Using LDA within CP2K, we calculated the density of states near the Fermi level, volume per atom and Fermi velocity of 8 crystals that contain mercury. The results are collected in the table.

| crystal | DOS within 0.2 eV of the Fermi level (states/eV per atom) | volume per atom (Å³) | mean Fermi velocity (×10⁵ m/s) |
|---|---|---|---|
| Zn2InHg (F-43m) | 0.35 | 19.27 | 16.312 |
| InHg (R-3m) | 0.40 | 23.82 | 12.764 |
| Hg2Pb (P6/mmm) | 0.32 | 24.30 | 11.738 |
| Hg2Ge (antifluorite) | 0.35 | 22.96 | 9.943 |
| HgTe (rock salt) | 0.55 | 26.72 | 8.940 |
| HgSe (rock salt) | 0.50 | 22.28 | 7.251 |
| LaHg (CsCl type) | 1.28 | 27.74 | 3.848 |
| Ti3Hg (Cu3Au type) | 1.18 | 16.47 | 2.328 |

Among the crystals considered, LaHg has the largest volume per atom (27.74 Å³), while Ti3Hg has the smallest (16.47 Å³). The present results reveal no clear association between volume per atom and density of states near the Fermi level.